This brief covers 7 crystals that contain indium. For each, it gives minimum optical phonon frequency and estimated Vickers hardness. The values come from PET-OMat-S calculations run in UPET.

```
crystal       structure  min. optical phonon at Γ (cm⁻¹)  estimated Vickers hardness (GPa)
Al2Ga3InN6         P31m                           134.33                              15.6
Al2GaIn3N6         P31m                           126.12                              11.8
Al4InAs2P3          R3m                            47.16                               6.0
Al2InSb2As        I-4m2                            47.86                               3.9
Al2In3Sb2As3        R3m                            28.40                               3.7
Ga3InAs2N2         P3m1                            30.80                               3.4
InAlSb2             R3m                            35.91                               3.3
```

The estimated Vickers hardness and the minimum optical phonon frequency tend to rise together. Crystals with a higher estimated Vickers hardness mostly have a higher minimum optical phonon frequency. Al2In3Sb2As3 and InAlSb2 form an exception. Al2In3Sb2As3 has a higher estimated Vickers hardness (3.7 GPa against 3.3 GPa). Its minimum optical phonon frequency is lower all the same (28.40 cm⁻¹ against 35.91 cm⁻¹). For estimated Vickers hardness, Al2Ga3InN6 leads with 15.6 GPa. InAlSb2 comes last with 3.3 GPa.

Whether each crystal can be made is not shown here. Some are purely hypothetical.